For 10 crystals of space group P-6m2, we calculated the density, elastic constant C11 and elastic constant C33 with PET-OMAD-S, using UPET 0.3.1. The results are collected in the table below.

| crystal | density (g/cm³) | C11 (GPa) | C33 (GPa) |
|---|---|---|---|
| Sc2CuSiN4 | 4.3 | 167.4 | 226.07 |
| Ba2Hf2P3Cl3 | 5.8 | 40.4 | 69.66 |
| ZnSiN2 | 5.1 | 279.8 | 323.56 |
| Ta2VN3 | 12.6 | 578.5 | 743.06 |
| Lu2Sc2Si3 | 5.0 | 91.7 | 85.44 |
| K2Be2AsP | 2.6 | 127.7 | 67.92 |
| ZrNb2MoN4 | 8.4 | 476.7 | 487.55 |
| CuSn4As3 | 7.0 | 60.3 | 93.01 |
| VMo3N4 | 8.6 | 528.1 | 639.64 |
| NiIr3 | 19.9 | 614.4 | 520.29 |

The elastic constant C11 and the elastic constant C33 largely go together in this set: a higher elastic constant C11 usually comes with a higher elastic constant C33. One exception is given by K2Be2AsP and CuSn4As3: the elastic constant C11 is higher for K2Be2AsP (127.7 GPa) than for CuSn4As3 (60.3 GPa), while the elastic constant C33 is lower for K2Be2AsP (67.92 GPa) than for CuSn4As3 (93.01 GPa).